Below are the minimum direct gap and ionisation energy of 12 films that contain oxygen. The values come from HSE06 calculations done in VASP, not from measurement. We did not relax the structures with the same method: that step was done with PBE.

| crystal | crystal structure | film | minimum direct gap (eV) | ionisation energy (eV) |
|---|---|---|---|---|
| YTaO4(100) | I-4m2 | 4.0 Å | 6.255 | 8.105 |
| ZrO2(100) | P4_2/nmc | 3.6 Å | 5.215 | 7.270 |
| HfTiO4(010) | P2_1/m | 7.3 Å | 5.130 | 8.451 |
| PbAs2O6(11-20) | P-31m | 7.5 Å | 4.375 | 8.336 |
| SnSiO4(100) | I-4 | 5.3 Å | 4.311 | 8.981 |
| MgTi2O5(001) | Cmcm | 10.1 Å | 4.248 | 7.214 |
| HfAl2PbO6(11-20) | P-3m1 | 5.2 Å | 3.115 | 5.500 |
| Mg2ZnO3(001) | Immm | 9.1 Å | 2.756 | 5.449 |
| MgZn2CdO4(11-20) | P3m1 | 8.4 Å | 2.722 | 6.813 |
| SrBiBrO2(100) | Cmcm | 11.7 Å | 2.718 | 6.933 |
| MgCd2O3(11-20) | P3m1 | 5.2 Å | 2.560 | 6.373 |
| ZnCdO2(11-20) | P3m1 | 6.9 Å | 2.230 | 6.799 |

The ionisation energy ranges from 5.449 eV for Mg2ZnO3(001) to 8.981 eV for SnSiO4(100). The ionisation energy and the minimum direct gap broadly follow each other in this table: where one is higher, the other is mostly larger. Against the tendency, the minimum direct gap of SnSiO4(100) is smaller than that of YTaO4(100) (4.311 eV against 6.255 eV), even though SnSiO4(100) has the higher ionisation energy (8.981 eV against 8.105 eV). Splitting the table helps here: 3 crystals contain zinc, with a mean ionisation energy of 6.354 eV, while the other crystals average 7.463 eV.